**Calculated surface energy and band gap of films with (110) faces that contain selenium**

This table contains 12 films with (110) faces that contain selenium together with their surface energy and band gap, each calculated with PBEsol as implemented in the unnamed code.

```
crystal        crystal structure    film  surface energy (J/m²)  band gap (eV)
Bi2SeO6(110)                Ccce   5.3 Å                   0.25          2.914
BaSe(110)              rock salt  13.9 Å                   0.66          1.599
Pb2SeS(110)                 P4mm  15.3 Å                   0.27          0.556
HfCu2Se3(110)               C2/m  11.2 Å                   0.60          0.749
La2SeNF(110)                C2/m  11.4 Å                   0.88          1.874
CuBSe2(110)                I-42d   5.6 Å                   0.35          0.636
CdSe(110)              rock salt   4.0 Å                   0.40          0.855
CdSn4Se5(110)               I4/m  13.2 Å                   0.30          0.327
PdSe2(110)                  Pa-3   6.7 Å                   0.68          0.000
CuSe(110)            zinc blende   7.6 Å                   0.51          0.000
KNaSe(110)          half-Heusler  10.3 Å                   0.23          1.912
SnSeS(110)                  Imma   8.0 Å                   0.33          0.673
```

With 0.88 J/m², the surface energy of La2SeNF(110) is the highest in the set. With 0.23 J/m², that of KNaSe(110) is the lowest. The surface energy and the band gap show no systematic relation here.